Worked example on crystals that contain germanium: formation energy, density and density of states near the Fermi level

Using SIESTA with vdW-DF-cx, the formation energy, density and density of states near the Fermi level were calculated for each of 9 crystals that contain germanium, and the table records the results.

| crystal | structure | formation energy (eV/atom) | density (g/cm³) | DOS within 0.2 eV of the Fermi level (states/eV per atom) |
|---|---|---|---|---|
| GePb4C | P3m1 | 0.579 | 9.23 | 0.417 |
| Ge2SnPb | P-4m2 | 0.161 | 6.27 | 0.117 |
| PtGe | wurtzite | -0.127 | 13.07 | 0.424 |
| TaVSi2Ge2 | C2 | -0.286 | 8.17 | 0.495 |
| NiPdIr2Ge4 | Pm | -0.308 | 11.36 | 0.249 |
| PtGe | Pnma | -0.417 | 13.35 | 0.250 |
| ScGaGe2Te5 | P3m1 | -0.452 | 5.91 | 0.347 |
| Pt3IrSi2Ge2 | Pm | -0.530 | 13.00 | 0.261 |
| ZrTiGe2 | R-3m | -0.653 | 6.31 | 0.257 |

In this table, the formation energy and the density of states near the Fermi level showed no clear relation to each other. Reading down the column, we found the highest formation energy for GePb4C (0.579 eV/atom) and the lowest formation energy for ZrTiGe2 (-0.653 eV/atom).